I computed the minimum direct gaps for 14 crystals of two elements with PBE+D3(BJ), using ABINIT, and collect the results in the following table. I took the crystal structures from earlier relaxations with PBEsol. The mean atomic mass is not a result of my calculations. It follows directly from the formula.

| crystal | minimum direct gap (eV) | mean atomic mass (u) |
|---|---|---|
| ZnS (R3m) | 2.3 | 49 |
| CdTe (P6_222) | 0.2 | 120 |
| CdTe (P6_3mc) | 0.8 | 120 |
| ZnTe (P6_222) | 0.5 | 96 |
| HgTe (P3_221) | 0.5 | 164 |
| Al2O3 (C2/m) | 5.0 | 20 |
| MgTe (P6_3mc) | 2.5 | 76 |
| SnC (P6_3mc) | 0.9 | 65 |
| Al2O3 (R-3) | 6.0 | 20 |
| Al2O3 (R-3c) | 6.2 | 20 |
| ZnO (zinc blende) | 0.8 | 41 |
| ZnTe (P6_3mc) | 1.4 | 96 |
| ZnS (wurtzite) | 2.3 | 49 |
| CaF2 (fluorite) | 7.7 | 26 |

The minimum direct gap and the mean atomic mass tend to move in opposite directions: where the minimum direct gap is larger, the mean atomic mass is mostly lower. I note an exception in MgTe and ZnO: MgTe has the larger minimum direct gap (2.5 eV, against 0.8 eV for ZnO), while its mean atomic mass of 76 u is higher than the 41 u of ZnO.

The same happens for CdTe (P6_3mc) and ZnTe (P6_222). Of the two, CdTe (P6_3mc) has the larger minimum direct gap (0.8 eV, compared with 0.5 eV for ZnTe (P6_222)), and still its mean atomic mass, 120 u, is higher than the 96 u I get for ZnTe (P6_222). The 3 crystals that contain aluminium have a mean minimum direct gap of 5.7 eV. For the others the mean is 1.8 eV. Among these crystals, the minimum direct gap of CaF2 is largest, at 7.7 eV, while that of CdTe (P6_222) is smallest, at 0.2 eV.